**Results for crystals that contain carbon, elastic constant C11, maximum zone-centre phonon frequency without LO shift and density**

This log entry collects the elastic constant C11, maximum zone-centre phonon frequency without LO shift and density of 10 crystals that contain carbon, calculated at the PET-MAD-S 1.6 level in UPET.

| crystal | C11 (GPa) | max. phonon at Γ, no LO shift (cm⁻¹) | density (g/cm³) |
|---|---|---|---|
| Na6CS (P-6m2) | 25 | 333 | 1.80 |
| BaPd2SeC (P4mm) | 39 | 370 | 7.37 |
| SiSnC (P3m1) | 205 | 738 | 5.08 |
| Si5Ge2C3 (R3m) | 213 | 814 | 3.85 |
| Ge5C3 (P-43m) | 221 | 610 | 5.77 |
| Sc2CN (P4/mmm) | 302 | 508 | 4.02 |
| TiWPC (P-6m2) | 358 | 593 | 9.19 |
| NbWC (R3m) | 403 | 626 | 12.13 |
| Ti2MoCN2 (P3m1) | 430 | 628 | 6.47 |
| HfTiCN (P3m1) | 466 | 727 | 9.56 |

Range of elastic constant C11: from 25 GPa for Na6CS up to 466 GPa for HfTiCN. There is a general tendency for a higher density to come with a higher elastic constant C11. Compared with Sc2CN, BaPd2SeC has a higher density, 7.37 g/cm³ against 4.02 g/cm³, and nevertheless a lower elastic constant C11, 39 GPa against 302 GPa. Also off the trend are TiWPC and Ti2MoCN2. The density of TiWPC is higher (9.19 g/cm³ against 6.47 g/cm³), while its elastic constant C11 is lower than that of Ti2MoCN2 (358 GPa against 430 GPa). Those that contain titanium, 3 in number, average an elastic constant C11 of 418 GPa. For the other crystals the mean is 201 GPa.